# Computed maximum atomic spin moment and gap between filled and empty levels of chlorine-doped crystals

Calculations with PBE in SIESTA 5.4.2 supplied the maximum atomic spin moment and gap between filled and empty levels of the 6 chlorine-doped crystals shown in the table.

```
crystal,crystal structure,defect,max. spin moment of an atom (μB),gap between filled and empty levels (eV)
BaCaW2O8,I-4,"Cl-doped, cell of 24 atoms",0.706,0.731
Mo3Se2S4,–,"Cl-doped, sheet, cell of 27 atoms",0.615,0.182
NiSbO3,R3,"Cl-doped, cell of 40 atoms",1.455,0.362
MgZnW2O8,P2,"Cl-doped, cell of 24 atoms",0.630,0.516
GeSe2,I-42d,"Cl-doped, cell of 24 atoms",0.144,0.140
BaTiH2Se2,Pmm2,"Cl-doped, cell of 24 atoms",0.305,0.000
```

Of all entries, the largest maximum atomic spin moment belongs to Cl-doped NiSbO3 (1.455 μB) and the smallest maximum atomic spin moment to Cl-doped GeSe2 (0.144 μB). A larger maximum atomic spin moment tends to go with a larger gap between filled and empty levels, although not in every case. Take Cl-doped NiSbO3 and Cl-doped BaCaW2O8. The maximum atomic spin moment of Cl-doped NiSbO3 is larger, 1.455 μB against 0.706 μB, but its gap between filled and empty levels, 0.362 eV, is smaller than that of Cl-doped BaCaW2O8, 0.731 eV. The mean maximum atomic spin moment is 0.355 μB for the 3 crystals that contain selenium and 0.930 μB for all other crystals in the table.